### Computed values of transverse speed of sound and volume per atom for crystals that contain iron

The table below lists the transverse speed of sound and volume per atom of 13 crystals that contain iron, as calculated with PET-OMat-S in UPET.

```
crystal,transverse speed of sound (km/s),volume per atom (Å³)
Mn2Fe2N (Cmmm),3.13,10.35
FeCo8Se8 (Fm-3m),2.40,16.19
Fe2Ni3 (Immm),3.09,11.14
MnFe2Ni5Ir4 (Pmmm),2.82,12.42
Lu2Fe3NiB4C2 (C222),2.96,10.69
La4Al3FeO12 (Im-3m),4.22,11.15
FeRuSb4 (P2/m),2.78,21.12
La2AlFeO6 (C2/m),3.62,11.82
FeRu2Pb (Heusler),2.29,15.88
MnFeCo2Ni2Pt2 (P4mm),2.66,12.49
FeCo (CsCl type),3.08,11.48
Ga4FeIr3 (Im-3m),2.45,13.77
Sr2MnFeO6 (Fm-3m),3.87,11.91
```

The transverse speed of sound ranges from 2.29 km/s for FeRu2Pb to 4.22 km/s for La4Al3FeO12. A larger volume per atom is usually accompanied by a lower transverse speed of sound in this table. Not every crystal fits. Sr2MnFeO6 has a larger volume per atom than Lu2Fe3NiB4C2 (11.91 Å³ against 10.69 Å³), but a higher transverse speed of sound (3.87 km/s against 2.96 km/s). Splitting the table into the 3 crystals that contain oxygen and the remainder gives mean transverse speeds of sound of 3.90 km/s and 2.77 km/s, respectively.